The table below gives the densities of 13 crystals that contain scandium, calculated with PBEsol in GPAW. Mean atomic masses are taken from the formulae and do not come from the calculations.

| crystal | structure | mean atomic mass (u) | density (g/cm³) |
|---|---|---|---|
| NaMg4Sc | F-43m | 27.5 | 1.86 |
| Sc3Al | P6_3/mmc | 40.5 | 3.21 |
| Sc2AlN3 | R3 | 26.5 | 3.62 |
| Sc2ZnSi | P4/mmm | 45.8 | 4.35 |
| ScTe | wurtzite | 86.3 | 4.52 |
| YScAl2N4 | P2/m | 30.5 | 4.81 |
| ScPb2BiS6 | Fm-3m | 86.1 | 5.74 |
| Sc2InN3 | Immm | 41.1 | 5.89 |
| La2YScO6 | P4/mmm | 50.8 | 5.90 |
| ScTaSn2O6 | Fm-3m | 55.9 | 7.06 |
| Sc4HgPb | P-6m2 | 97.9 | 7.36 |
| ScZrNi3Ru3 | P-4m2 | 76.9 | 9.37 |
| Sc2GaPt8Sb | R3m | 153.5 | 14.68 |

On the whole, a higher mean atomic mass goes with a higher density. One departure from the tendency involves ScTe and La2YScO6. Although ScTe has the higher mean atomic mass of the two, at 86.3 u against 50.8 u, its density of 4.52 g/cm³ is lower than the 5.90 g/cm³ of La2YScO6. The atoms of ScTe are heavier than those of La2YScO6, yet ScTe is less dense. The explanation is the volume per atom, 31.663 Å³ for ScTe against 14.282 Å³ for La2YScO6, since density is the mean atomic mass divided by that volume. The highest density in the table belongs to Sc2GaPt8Sb, at 14.68 g/cm³, and the lowest to NaMg4Sc, at 1.86 g/cm³.